**Surface energy, minimum direct gap and ionisation energy for a set of films that contain germanium**

The table below lists the surface energy, minimum direct gap and ionisation energy of 9 films that contain germanium, all calculated with PBEsol in the unnamed plane-wave code.

```
crystal	crystal structure	film	surface energy (J/m²)	minimum direct gap (eV)	ionisation energy (eV)
SiGeO4(100)	C2/m	8.7 Å	1.89	0.43	6.406
GeN2(001)	Pa-3	4.7 Å	1.76	1.58	5.095
Mg2Ge(110)	antifluorite	9.0 Å	0.83	0.22	3.841
GeO2(101)	P4_12_12	12.3 Å	0.60	3.16	8.422
SrGeF6(110)	Fm-3m	14.9 Å	0.53	4.77	7.920
Ag2HgGeSe4(100)	I-42m	14.7 Å	0.40	0.64	5.823
GeSn4Te5(100)	I4	4.9 Å	0.35	0.24	4.284
Ge3Sn3Te3SeS2(010)	Cm	12.4 Å	0.30	0.75	4.723
Cu2GeSe2S(100)	Cmc2_1	11.5 Å	0.23	0.46	4.760
```

The highest ionisation energy in the table belongs to GeO2(101) (8.422 eV), the lowest to Mg2Ge(110) (3.841 eV). If the crystals are compared in pairs, the one with the higher ionisation energy mostly has the larger minimum direct gap too. SiGeO4(100) and Ge3Sn3Te3SeS2(010) show that the rule can fail. The ionisation energy is higher for SiGeO4(100) (6.406 eV) than for Ge3Sn3Te3SeS2(010) (4.723 eV), whereas the minimum direct gap is smaller for SiGeO4(100) (0.43 eV) than for Ge3Sn3Te3SeS2(010) (0.75 eV).